Crystals with the Heusler structure: elastic constant C44 and lattice parameter a

UPET 0.3.1 was used with PET-MAD-S 1.6 for all entries. The table holds elastic constant C44 and lattice parameter a. It covers 16 crystals with the Heusler structure.

| crystal | C44 (GPa) | a (Å) |
|---|---|---|
| AgRu2W | 135.74 | 6.17 |
| LiIn2Ir | 78.37 | 6.48 |
| TiNbRu2 | 77.82 | 6.26 |
| Cu2AgSn | 58.69 | 6.30 |
| Li2AlIn | 55.66 | 6.51 |
| LiGaAg2 | 54.86 | 6.30 |
| CuHgPt2 | 50.47 | 6.32 |
| TiTaMo2 | 40.81 | 6.41 |
| GaCuAu2 | 39.98 | 6.24 |
| CuAg2Sn | 36.47 | 6.54 |
| Hf2ZnPd | 34.96 | 6.58 |
| Zr2ZnPd | 32.89 | 6.66 |
| Ti2TaW | 25.31 | 6.44 |
| LaCdHg2 | 20.61 | 7.34 |
| LaTlHg2 | 18.06 | 7.47 |
| LiIn2Bi | 0.86 | 7.53 |

The top value of the lattice parameter a belongs to LiIn2Bi: 7.53 Å. The bottom value belongs to AgRu2W: 6.17 Å. A higher elastic constant C44 mostly goes with a smaller lattice parameter a. The link is not strict. Not every pair fits. LiIn2Ir has the higher elastic constant C44, 78.37 GPa compared with 39.98 GPa for GaCuAu2. Its lattice parameter a, 6.48 Å, is larger than the 6.24 Å of GaCuAu2. The mean lattice parameter a is 7.04 Å for the 3 crystals that contain mercury. It is 6.49 Å for the remaining ones.